The values of heat capacity at 300 K, isotopically pure lattice thermal conductivity at 300 K, entropy at 298 K and band gap shown here for 8 crystals with the antifluorite structure were obtained from calculations with PBEsol, run in VASP 6.6.1.

```json
[
  {"crystal": "Rb2S", "isobaric heat capacity at 300 K (J/(K·mol of atoms))": 25.27, "lattice thermal conductivity at 300 K, single isotopes (W/(m K))": 3, "entropy at 298 K (J/(K·mol of atoms))": 47.2, "band gap (eV)": 2.00},
  {"crystal": "K2Se", "isobaric heat capacity at 300 K (J/(K·mol of atoms))": 25.21, "lattice thermal conductivity at 300 K, single isotopes (W/(m K))": 3, "entropy at 298 K (J/(K·mol of atoms))": 44.4, "band gap (eV)": 2.10},
  {"crystal": "K2O", "isobaric heat capacity at 300 K (J/(K·mol of atoms))": 24.74, "lattice thermal conductivity at 300 K, single isotopes (W/(m K))": 3, "entropy at 298 K (J/(K·mol of atoms))": 34.4, "band gap (eV)": 1.85},
  {"crystal": "K2S", "isobaric heat capacity at 300 K (J/(K·mol of atoms))": 24.91, "lattice thermal conductivity at 300 K, single isotopes (W/(m K))": 4, "entropy at 298 K (J/(K·mol of atoms))": 39.5, "band gap (eV)": 2.34},
  {"crystal": "Ca2Si", "isobaric heat capacity at 300 K (J/(K·mol of atoms))": 23.79, "lattice thermal conductivity at 300 K, single isotopes (W/(m K))": 8, "entropy at 298 K (J/(K·mol of atoms))": 31.9, "band gap (eV)": 0.47},
  {"crystal": "Li2Te", "isobaric heat capacity at 300 K (J/(K·mol of atoms))": 22.92, "lattice thermal conductivity at 300 K, single isotopes (W/(m K))": 9, "entropy at 298 K (J/(K·mol of atoms))": 29.6, "band gap (eV)": 2.34},
  {"crystal": "Li2S", "isobaric heat capacity at 300 K (J/(K·mol of atoms))": 21.27, "lattice thermal conductivity at 300 K, single isotopes (W/(m K))": 14, "entropy at 298 K (J/(K·mol of atoms))": 19.7, "band gap (eV)": 3.20},
  {"crystal": "Be2C", "isobaric heat capacity at 300 K (J/(K·mol of atoms))": 12.73, "lattice thermal conductivity at 300 K, single isotopes (W/(m K))": 113, "entropy at 298 K (J/(K·mol of atoms))": 6.3, "band gap (eV)": 1.06}
]
```

The largest band gap in the table belongs to Li2S (3.20 eV), the smallest to Ca2Si (0.47 eV). Sorting the crystals by band gap does not bring any clear order into their isotopically pure lattice thermal conductivities at 300 K. Among the 3 crystals that contain sulfur, the band gap averages 2.51 eV. For the remaining crystals, the average is 1.56 eV. No consistent trend in band gap appears in the series K2O 1.85 eV, K2S 2.34 eV, K2Se 2.10 eV, although only one element changes, each time to the next member of its group.